**Crystals that contain indium: Fermi velocity and density of states at the Fermi level**

Table below has 8 crystals that contain indium. Columns: Fermi velocity and density of states at the Fermi level. All values calculated with PBE in FLEUR. Crystal structures: relaxed with PBEsol first. The values here were calculated on those.

```
crystal    structure  mean Fermi velocity (×10⁵ m/s)  DOS at the Fermi level (states/eV per atom)
Al3In         I4/mmm                           14.16                                          0.4
InCuAgPd       F-43m                           11.17                                          0.3
In2TeS          R-3m                            7.83                                          0.5
MnInAgPd       F-43m                            6.58                                          0.5
In2CS           R-3m                            5.84                                          0.2
InAgPdRe       F-43m                            4.51                                          0.6
InFeAgPd       F-43m                            4.37                                          0.6
InPt3     Cu3Au type                            3.95                                          0.8
```

Most crystals here follow one pattern. The higher the density of states at the Fermi level, the lower the Fermi velocity. A few break it. Al3In and In2CS go against this. Density of states at the Fermi level: 0.4 states/eV per atom for Al3In, 0.2 states/eV per atom for In2CS. Fermi velocity: 14.16 ×10⁵ m/s for Al3In, 5.84 ×10⁵ m/s for In2CS. So Al3In has the higher density of states at the Fermi level but the higher Fermi velocity. For density of states at the Fermi level, InPt3 is at the top with 0.8 states/eV per atom and In2CS at the bottom with 0.2 states/eV per atom.